## Bulk modulus, minimum direct gap and volume per atom: values for crystals that contain cadmium

The following entries cover 12 crystals that contain cadmium. Their bulk modulus, minimum direct gap and volume per atom are calculated values, obtained with LDA in CP2K 2026.2.

```
crystal                     bulk modulus (GPa)  minimum direct gap (eV)  volume per atom (Å³)
Cd3HgS4 (P-43m)                             65                    0.458                 24.49
ZnCdSeS (R3m)                               68                    0.979                 22.89
ZnCd2Se3 (Imm2)                             61                    0.542                 25.47
Cd2TeSe (Pmn2_1)                            50                    0.306                 30.40
CdCl2 (Pnnm)                                45                    2.579                 23.47
ZnCd2Se3 (P3m1)                             60                    0.460                 25.55
Cd4HgS5 (Imm2)                              64                    0.497                 24.47
CdHgI4 (P-4m2)                              17                    1.362                 38.36
Cd5Se2S3 (I-4m2)                            61                    0.596                 25.62
CdH2O2 (P-3m1)                              63                    1.947                  9.31
Zn2CdTe3 (P3m1)                             51                    0.905                 29.33
RbCdBr3 (cubic perovskite)                  33                    1.121                 31.52
```

At one end of the range stands ZnCdSeS, with a bulk modulus of 68 GPa. At the other stands CdHgI4, with 17 GPa. A higher bulk modulus generally goes with a smaller volume per atom in this table, with some exceptions. One exception is Cd5Se2S3: its bulk modulus of 61 GPa is higher than the 45 GPa of CdCl2, but its volume per atom, 25.62 Å³, is larger than that of CdCl2, 23.47 Å³. Close agreement in bulk modulus between Cd4HgS5 and CdH2O2 (64 GPa against 63 GPa) is not matched in volume per atom, where the values are 24.47 Å³ and 9.31 Å³.